Crystals that contain magnesium: Poisson's ratio, maximum zone-centre phonon frequency without LO shift, Debye temperature and formation energy

This record gives calculated Poisson's ratio, maximum zone-centre phonon frequency without LO shift, Debye temperature and formation energy for 13 crystals that contain magnesium. The calculations were run in SevenNet 0.13.0 with SevenNet-l3i5.

| crystal | Poisson's ratio | max. phonon at Γ, no LO shift (cm⁻¹) | elastic Debye temperature (K) | formation energy (eV/atom) |
|---|---|---|---|---|
| MgMnCo2Ag2 (P2_1/m) | 0.3466 | 298.6 | 291.25 | 0.0822 |
| Mg11Co2 (I-43m) | 0.3449 | 332.9 | 312.14 | 0.0510 |
| Mg4GeSn (P4/mmm) | 0.3470 | 218.9 | 251.20 | -0.2166 |
| MgAg2SnS4 (Ama2) | 0.3710 | 336.3 | 212.84 | -0.5407 |
| MgHgS2 (P-4m2) | 0.3544 | 317.5 | 202.00 | -0.7555 |
| MgZnCdS3 (P3m1) | 0.3520 | 349.7 | 270.70 | -0.9400 |
| Mg6TeS5 (P3m1) | 0.3399 | 378.8 | 313.90 | -1.2995 |
| MgSc3O (Pm-3m) | 0.3357 | 302.9 | 433.05 | -1.3517 |
| MgZnCd2O4 (P3m1) | 0.3757 | 557.5 | 316.09 | -1.4722 |
| Mg4Zn3O7 (R-3m) | 0.2835 | 602.2 | 620.83 | -2.0991 |
| Mg2SiSnO6 (Cm) | 0.2839 | 919.9 | 473.31 | -2.2849 |
| Mg2SiGeO6 (Cc) | 0.2710 | 977.4 | 563.45 | -2.4585 |
| Mg4HfSnO8 (P2/m) | 0.2718 | 678.0 | 531.03 | -2.6056 |

In most cases, the crystals with the higher Debye temperature showed the lower Poisson's ratio. MgZnCd2O4 and Mg4GeSn went against this trend. MgZnCd2O4 had the higher Debye temperature of the two (316.09 K against 251.20 K), yet its Poisson's ratio was higher: 0.3757 against 0.3470. The highest Poisson's ratio in the table belonged to MgZnCd2O4, at 0.3757, and the lowest to Mg2SiGeO6, at 0.2710. The 6 crystals that contain oxygen had a mean Poisson's ratio of 0.3036, the others one of 0.3508.